Calculations with PET-OMAD-S in UPET supplied the formation energy and density shown for the 11 crystals of space group Fm-3m in this table. Unlike the other columns, the mean atomic mass comes from the formula alone and not from the calculations.

```
crystal     formation energy (eV/atom)  mean atomic mass (u)  density (g/cm³)
AuSn3                            0.033                 138.3             9.69
Ag3Au                            0.003                 130.1            12.87
TaNb3                            0.004                 114.9            10.85
K2CuBiI6                        -0.863                 111.2             4.72
Rb3W                             2.061                 110.1             4.61
Cs3LaBr6                        -1.799                 101.7             3.49
Rb2TlBiCl6                      -1.396                  79.7             3.69
NbV3                             0.047                  61.4             7.24
K2AgSbCl6                       -1.244                  52.1             3.00
LaLuB12                         -0.264                  31.7             5.33
LiScAl6                         -0.280                  26.7             2.68
```

- No crystal here exceeds Ag3Au in density, and none falls below LiScAl6, whose value of 2.68 g/cm³ compares with 12.87 g/cm³ for Ag3Au.
- Sorting the table by density shows the mean atomic mass changing in the same direction in most cases, if not in all.
- Not every pair follows it, however. For LaLuB12 the density is 5.33 g/cm³ and for Cs3LaBr6 it is 3.49 g/cm³, so LaLuB12 has the higher density, but its mean atomic mass of 31.7 u is lower than the 101.7 u found for Cs3LaBr6.
- Since density is mean atomic mass over volume per atom, the larger volume per atom of Cs3LaBr6, 48.355 Å³ compared with 9.864 Å³ in LaLuB12, outweighs its heavier atoms and makes it the less dense crystal.